## On the substitution energy, change in volume per atom and distance to the site's neighbours of zinc-doped crystals

Below are the substitution energy, change in volume per atom and distance to the site's neighbours of 7 zinc-doped crystals. All values were calculated with PET-OMAD-S in UPET.

| crystal | crystal structure | defect | substitution energy (eV) | change in volume (%) | mean distance to neighbours (Å) |
|---|---|---|---|---|---|
| AlNi | R-3m | Zn-doped, cell of 32 atoms | 0.469 | -0.34 | 2.5901 |
| Cu10Hg2Sb4S13 | I-42m | Zn-doped, cell of 29 atoms | -0.613 | 1.05 | 2.3397 |
| CaMg3 | Fm-3m | Zn-doped, cell of 32 atoms | 0.252 | -1.62 | 3.0978 |
| AlCuPt2 | P4/mmm | Zn-doped, cell of 32 atoms | 1.159 | -0.05 | 2.6946 |
| GaB2As3 | P3m1 | Zn-doped, cell of 48 atoms | 0.074 | 2.07 | 2.3249 |
| SrAl2Si2 | P-3m1 | Zn-doped, cell of 30 atoms | 0.432 | -0.19 | 2.5394 |
| LiInO | P4/mmm | Zn-doped, −1.5% biaxial strain in the (001) plane, cell of 24 atoms | -0.108 | 0.12 | 1.8248 |

For change in volume per atom, the extremes were Zn-doped GaB2As3 at 2.07 % and Zn-doped CaMg3 at -1.62 %. As a tendency, crystals with a larger change in volume per atom showed a smaller distance to the site's neighbours. This did not hold for Zn-doped Cu10Hg2Sb4S13 and Zn-doped LiInO. Zn-doped Cu10Hg2Sb4S13 had a larger change in volume per atom (1.05 %, against 0.12 % for Zn-doped LiInO), and yet its distance to the site's neighbours was larger: 2.3397 Å against 1.8248 Å.

We considered neutral defects only, and their energies refer to the pure elements as the source and sink of atoms.